For 16 crystals that contain tin we calculated the density and volume per atom with SCAN in VASP, and the results are gathered in the table below.

<table>
<tr><th>crystal</th><th>structure</th><th>density (g/cm³)</th><th>volume per atom (Å³)</th></tr>
<tr><td>GeSn2Pb</td><td>P3m1</td><td>6.5</td><td>33.20</td></tr>
<tr><td>SiSn3</td><td>P3m1</td><td>5.1</td><td>31.03</td></tr>
<tr><td>GeSn2Te2Se</td><td>P-3m1</td><td>6.3</td><td>28.30</td></tr>
<tr><td>SnPb2SeS2</td><td>I4/mmm</td><td>7.1</td><td>26.48</td></tr>
<tr><td>Ge3Sn</td><td>P3m1</td><td>5.4</td><td>25.85</td></tr>
<tr><td>SnPb2S3</td><td>I4/mmm</td><td>6.8</td><td>25.70</td></tr>
<tr><td>Si4GeSn3</td><td>Cm</td><td>4.4</td><td>25.48</td></tr>
<tr><td>SiGe2Sn</td><td>P-4m2</td><td>4.9</td><td>24.76</td></tr>
<tr><td>Ge9Sn</td><td>Imm2</td><td>5.3</td><td>24.06</td></tr>
<tr><td>Si5GeSn2</td><td>P-42m</td><td>4.0</td><td>23.57</td></tr>
<tr><td>Si2Ge3Sn2C</td><td>R3m</td><td>4.9</td><td>22.04</td></tr>
<tr><td>Ag2AuSn</td><td>P3m1</td><td>11.5</td><td>19.21</td></tr>
<tr><td>LiAg2Sn</td><td>Heusler</td><td>7.9</td><td>17.85</td></tr>
<tr><td>MgSnN2</td><td>P3m1</td><td>5.1</td><td>14.01</td></tr>
<tr><td>BaSrHfSnO6</td><td>F-43m</td><td>7.4</td><td>13.84</td></tr>
<tr><td>SnSiO4</td><td>I4_1md</td><td>5.9</td><td>9.94</td></tr>
</table>

No clear trend links the density to the volume per atom in the data shown here. Density is the mean atomic mass divided by the volume per atom. With the mass in u and the volume in Å³, multiplying the quotient by 1.6605 gives the density in g/cm³. Splitting the table helps here: the 6 crystals that contain silicon reach a mean density of 4.9 g/cm³, and the remaining ones 6.9 g/cm³.